We start with 6 crystals that contain strontium. Their band gap and effective electron mass were calculated with PBE+D3 in CP2K, and the table shows the results. Before these calculations, the structures had been relaxed with another method, PBEsol. Do not mistake the mean atomic mass for a computed property, because it comes straight from the formula of each crystal.

```
crystal,structure,band gap (eV),electron mass (mₑ),mean atomic mass (u)
SrClF,P4/nmm,6.0,0.539,47.36
BaSrLi2Cl6,P4/mmm,4.5,0.544,45.15
BaSrLi2Br6,P4/mmm,3.3,0.300,71.83
BaSrLi2H6,P4/mmm,2.0,0.379,24.49
Sr2ZnTeO6,C2/m,1.5,0.380,46.42
Sr2Ga2HgO6,R-3m,0.7,0.217,55.57
```

The band gap follows the effective electron mass fairly well here. In most pairs of crystals, the one with the larger effective electron mass also has the larger band gap. One exception is worth pointing out: Sr2ZnTeO6 has a larger effective electron mass than BaSrLi2Br6 (0.380 mₑ against 0.300 mₑ), but its band gap is smaller, 1.5 eV compared with 3.3 eV. SrClF stands out with the largest band gap in the table (6.0 eV), while the smallest band gap belongs to Sr2Ga2HgO6 (0.7 eV). With PBE+D3, calculated band gaps tend to come out smaller than the measured values.